### Crystals that contain hafnium and their calculated mean nearest-neighbour distances

The table lists the mean nearest-neighbour distances of 17 crystals that contain hafnium, as calculated with MACE-MPA-0 in MACE. The mean atomic mass follows from the chemical formula alone and is not a result of the calculations.

| crystal | structure | mean atomic mass (u) | mean nearest-neighbour distance (Å) |
|---|---|---|---|
| HfTaGe2 | P4/mmm | 126 | 2.654 |
| HfMoGe2 | Immm | 105 | 2.644 |
| HfTa3C2N2 | P3m1 | 97 | 2.244 |
| BaHf2PbO6 | P4/mmm | 80 | 2.260 |
| ZrHf2VN4 | Pmm2 | 69 | 2.209 |
| ZrHf2TiN4 | Pmm2 | 69 | 2.222 |
| HfNb5CN5 | P3m1 | 60 | 2.214 |
| Hf3TiO8 | I-42m | 59 | 1.984 |
| Zr3HfS8 | P1 | 59 | 2.578 |
| HfNbO4 | Cmmm | 56 | 2.086 |
| CaHfRu2O6 | R32 | 52 | 2.040 |
| Hf2Al3C2N3 | Imm2 | 50 | 2.129 |
| Zr2HfTi3N6 | Cm | 49 | 2.176 |
| Mg3Hf2O7 | Cmc2_1 | 45 | 2.050 |
| HfV4CN4 | R3m | 45 | 2.084 |
| Mg2HfTiO6 | P4mm | 37 | 1.930 |
| Li8HfO6 | R-3 | 22 | 1.958 |

As a general tendency, the mean nearest-neighbour distance is larger where the mean atomic mass is higher. An exception is found in Hf3TiO8 and Zr2HfTi3N6: although the mean atomic mass of Hf3TiO8 is higher (59 u against 49 u), its mean nearest-neighbour distance is smaller than that of Zr2HfTi3N6 (1.984 Å against 2.176 Å). Of all crystals listed, HfTaGe2 has the largest mean nearest-neighbour distance (2.654 Å), while Mg2HfTiO6 has the smallest (1.930 Å).